Calculated density and maximum atomic spin moment of crystals that contain oxygen

Below are the density and maximum atomic spin moment of 14 crystals that contain oxygen. All values were calculated with PBEsol in VASP.

| crystal | density (g/cm³) | max. spin moment of an atom (μB) |
|---|---|---|
| Y3CrO6 (P-62m) | 4.146 | 2.63 |
| MgCrO3 (cubic perovskite) | 4.165 | 1.29 |
| ScNb2VO8 (C222) | 4.553 | 1.45 |
| YScMn2O6 (P-3m1) | 4.864 | 3.53 |
| RbVO2 (P4/mmm) | 4.880 | 2.33 |
| Sr2MnO3 (Immm) | 5.368 | 3.04 |
| ScV2AgO6 (I-42m) | 5.709 | 0.96 |
| Zn3CuO4 (Cm) | 5.726 | 0.53 |
| Mn2CdO4 (I4_1/a) | 5.747 | 3.63 |
| PrClO (P4/nmm) | 5.987 | 1.90 |
| CdCu2O3 (P3m1) | 6.333 | 0.18 |
| GdGa3O6 (Cm) | 6.345 | 6.77 |
| NbV2WO8 (Cmm2) | 6.643 | 1.42 |
| Lu2YTiO6 (R32) | 7.321 | 0.76 |

The density ranged from 4.146 g/cm³ for Y3CrO6 to 7.321 g/cm³ for Lu2YTiO6. We saw no clear link between the maximum atomic spin moment and the density of these crystals.